Overview of band gap, electron affinity and ionisation energy in films with (110) faces

The table below lists the band gap, electron affinity and ionisation energy of 7 films with (110) faces, all calculated with LDA in VASP 6.6.1. For the structures, we used geometries relaxed with PBE.

<table>
<tr><th>crystal</th><th>crystal structure</th><th>film</th><th>band gap (eV)</th><th>electron affinity (eV)</th><th>ionisation energy (eV)</th></tr>
<tr><td>SiGeO4(110)</td><td>C222_1</td><td>5.1 Å</td><td>3.9</td><td>4.805</td><td>8.75</td></tr>
<tr><td>GeO2(110)</td><td>rutile</td><td>9.5 Å</td><td>1.1</td><td>6.835</td><td>7.98</td></tr>
<tr><td>SiO2(110)</td><td>C222_1</td><td>13.2 Å</td><td>1.5</td><td>5.385</td><td>6.84</td></tr>
<tr><td>GeSe2(110)</td><td>I-42d</td><td>12.8 Å</td><td>1.4</td><td>4.926</td><td>6.30</td></tr>
<tr><td>ZnSe2(110)</td><td>Pa-3</td><td>9.0 Å</td><td>0.7</td><td>4.690</td><td>5.44</td></tr>
<tr><td>GaAs(110)</td><td>zinc blende</td><td>10.2 Å</td><td>0.7</td><td>4.396</td><td>5.13</td></tr>
<tr><td>GaSb(110)</td><td>zinc blende</td><td>8.8 Å</td><td>0.4</td><td>4.314</td><td>4.75</td></tr>
</table>

Of all the entries, SiGeO4(110) comes out with the largest band gap (3.9 eV) and GaSb(110) with the smallest band gap (0.4 eV). Crystals with a higher ionisation energy mostly show a larger band gap as well, with some exceptions. This does not hold for GeO2(110) and SiO2(110). The ionisation energy of GeO2(110) is higher (7.98 eV against 6.84 eV), but its band gap of 1.1 eV is smaller than the 1.5 eV of SiO2(110). Averaged over the 3 entries that contain oxygen, the band gap comes to 2.2 eV, against 0.8 eV for the remaining crystals.